The following table contains 10 crystals of four elements. For each, the Debye temperature, bulk modulus and shear modulus were computed with MACE-MPA-0 in MACE 0.3.16.

\begin{tabular}{lrrrr}
\hline
crystal & structure & elastic Debye temperature (K) & bulk modulus (GPa) & shear modulus (GPa) \\
\hline
Nb2MoCN2 & P-6m2 & 543.1 & 325 & 105.78 \\
NbWMoSi6 & Imm2 & 651.6 & 237 & 162.61 \\
Y2ScAlO6 & P4/mmm & 671.3 & 172 & 104.79 \\
Sc2SnPbO6 & R-3 & 418.9 & 128 & 54.95 \\
Na2HgSiO4 & C222\_1 & 280.1 & 63 & 19.88 \\
Ga2In2SbP3 & Amm2 & 273.6 & 62 & 27.71 \\
Zn4TeSe2S & Pm & 246.0 & 53 & 22.66 \\
CdSnTeS & R3m & 124.8 & 33 & 7.41 \\
Cs2SiAsP & Ima2 & 130.8 & 23 & 6.19 \\
RbCd3HgAs3 & Pmm2 & 126.7 & 22 & 8.32 \\
\hline
\end{tabular}

As a rule, the crystals whose bulk modulus is higher are also those whose shear modulus is higher. The tendency is not without exceptions. The tendency does not hold for Nb2MoCN2 and NbWMoSi6: with 325 GPa the bulk modulus of Nb2MoCN2 is higher than the 237 GPa of NbWMoSi6, while the shear modulus of Nb2MoCN2, 105.78 GPa, is lower than that of NbWMoSi6, 162.61 GPa.